Crystals that contain tungsten: densities of states near the Fermi level

For 19 crystals that contain tungsten, I calculated the densities of states near the Fermi level with r2SCAN+rVV10 in VASP. The results are in the table below. Before these calculations, the structures were relaxed with PBE. The mean atomic mass in the table is not a result of the calculations. It follows directly from the formula.

```
crystal        DOS within 0.2 eV of the Fermi level (states/eV per atom)  mean atomic mass (u)
TiWCN (R3m)                                                        0.319                 64.43
VWN2 (Imm2)                                                        0.518                 65.70
HfWO4 (Cmmm)                                                       0.754                 71.05
HfWS5 (I4mm)                                                       0.461                 74.66
WMoN2 (Imm2)                                                       0.515                 76.95
HfWSi4 (Amm2)                                                      0.508                 79.11
HfWS4 (I-4)                                                        0.929                 81.76
WP2 (Cmc2_1)                                                       0.169                 81.93
PtWS4 (I-4)                                                        0.438                 84.53
WSiGe (Cmcm)                                                       0.115                 94.85
WSiGe (I4mm)                                                       0.117                 94.85
WN (WC type)                                                       0.497                 98.92
W3Mo5 (Im-3m)                                                      0.502                128.91
WMo (Cmmm)                                                         0.501                139.90
Ag3W4 (Fmm2)                                                       0.568                151.28
W2Mo (C2/m)                                                        0.450                154.54
VW4 (Fmmm)                                                         0.433                157.26
CrW4 (R-3m)                                                        0.473                157.47
Ta5W3 (Im-3m)                                                      0.901                182.03
```

In the table, HfWS4 has the highest density of states near the Fermi level and WSiGe (Cmcm) the lowest density of states near the Fermi level, with values of 0.929 states/eV per atom and 0.115 states/eV per atom respectively. I see no clear relation between the density of states near the Fermi level and the mean atomic mass in this table. The density of states near the Fermi level is 0.438 states/eV per atom for PtWS4 and 0.433 states/eV per atom for VW4, practically the same. The mean atomic mass, by contrast, is 84.53 u and 157.26 u respectively.